Calculated density and minimum direct gap of 14 crystals of two elements (BLYP, VASP 6.6.1).

```
crystal            density (g/cm³)  minimum direct gap (eV)
SiGe (P3m1)                    3.6                      0.3
SnO2 (rutile)                  6.4                      0.4
SiGe (Pmma)                    3.6                      0.6
GeO2 (rutile)                  5.7                      0.8
GaP (wurtzite)                 3.8                      1.1
SiO2 (fluorite)                4.0                      2.1
BP (wurtzite)                  2.9                      2.9
MgO (CsCl type)                3.5                      3.4
MgO (zinc blende)              2.7                      3.7
MgO (R-3m)                     3.4                      4.1
MgO (rock salt)                3.4                      4.6
SiO2 (rutile)                  4.0                      4.8
SiO2 (P6_222)                  2.3                      5.7
SiO2 (P3_221)                  2.4                      5.9
```

At 6.4 g/cm³, the density of SnO2 is the highest density in the table. At 2.3 g/cm³, that of SiO2 (P6_222) is the lowest density. Crystals with a larger minimum direct gap mostly have a lower density. Compared with BP, SiO2 (rutile) has the larger minimum direct gap (4.8 eV against 2.9 eV), yet its density of 4.0 g/cm³ is higher than the 2.9 g/cm³ of BP. GeO2 and SiGe (P3m1) also depart from the tendency: the minimum direct gap of GeO2 is larger (0.8 eV against 0.3 eV), but its density is higher (5.7 g/cm³ against 3.6 g/cm³). In the series SiO2 (rutile) 4.0 g/cm³, GeO2 5.7 g/cm³, SnO2 6.4 g/cm³, one element moves down its group and the density rises at each step.